Table of density and Fermi velocity for crystals of two elements

This data set holds 10 crystals of two elements with their density and Fermi velocity, all calculated with PBEsol using Quantum ESPRESSO 7.5.

```
crystal            density (g/cm³)  mean Fermi velocity (×10⁵ m/s)
InAg (WC type)                9.33                          11.243
SrAl2 (P6/mmm)                3.06                           6.358
Ta2Nb (CdI2 type)            13.90                           4.603
NbCu (CsCl type)              8.84                           4.183
MoGe2 (I4/mmm)                8.99                           3.987
AgW (CsCl type)              15.11                           3.849
HfNb3 (P-6m2)                10.13                           3.773
ZrTa2 (I4/mmm)               13.09                           3.700
VP (NiAs type)                5.29                           2.492
CuF (P6_3/mmc)                5.13                           1.529
```

In this set, the Fermi velocity did not follow the density in any clear way. At the two ends of the range of density stood AgW with 15.11 g/cm³ and SrAl2 with 3.06 g/cm³.